Listed below are 8 crystals that contain iron with their density, net spin moment per atom and mean nearest-neighbour distance, as computed with PBEsol in Quantum ESPRESSO.

| crystal | structure | density (g/cm³) | net moment per atom (μB) | mean nearest-neighbour distance (Å) |
|---|---|---|---|---|
| Fe2PdPt | C2/m | 12.81 | 1.58 | 2.6443 |
| Fe6CoPd5 | P4/mmm | 9.99 | 1.69 | 2.5993 |
| Fe3Pd | Fm-3m | 9.16 | 2.18 | 2.5267 |
| Mn2FeNi9 | Cmmm | 8.94 | 1.22 | 2.4597 |
| Fe4Co | Fmmm | 8.53 | 2.24 | 2.4194 |
| Fe3NiP | Pm-3m | 6.32 | 1.46 | 2.2050 |
| InFeO3 | cubic perovskite | 6.97 | 0.56 | 2.0217 |
| CaFe4O8 | R-3m | 4.47 | 0.46 | 1.9206 |

Crystals with a higher density generally have a larger mean nearest-neighbour distance as well. InFeO3 departs from this tendency: its density is higher than that of Fe3NiP (6.97 g/cm³ against 6.32 g/cm³), yet its mean nearest-neighbour distance is smaller (2.0217 Å against 2.2050 Å). Of the crystals listed, Fe2PdPt has the largest mean nearest-neighbour distance (2.6443 Å) and CaFe4O8 the smallest (1.9206 Å).